The table lists the lattice parameter a and maximum zone-centre phonon frequency without LO shift of 8 crystals of space group P6/mmm that contain silicon, calculated with PET-OMat-S in UPET 0.3.1.

```
crystal      a (Å)  max. phonon at Γ, no LO shift (cm⁻¹)
YMg3Si2     5.7951                                 397.1
Ru6MoSi6    5.3652                                 495.2
YIn3Si2     5.9092                                 242.0
YCd3Si2     5.7275                                 262.8
Co6MoSi6    4.8492                                 493.8
Pd6MoSi6    5.4287                                 446.3
MgCo6Si6    4.8895                                 502.5
BaZrIr6Si4  5.6421                                 490.1
```

There is an inverse tendency: where the lattice parameter a is larger, the maximum zone-centre phonon frequency without LO shift is usually lower. YMg3Si2 is an exception to this: its lattice parameter a is larger than that of YCd3Si2 (5.7951 Å against 5.7275 Å), yet its maximum zone-centre phonon frequency without LO shift is higher (397.1 cm⁻¹ against 262.8 cm⁻¹). At 5.9092 Å, the lattice parameter a of YIn3Si2 is the largest in the set. The lattice parameter a of Co6MoSi6, 4.8492 Å, is the smallest.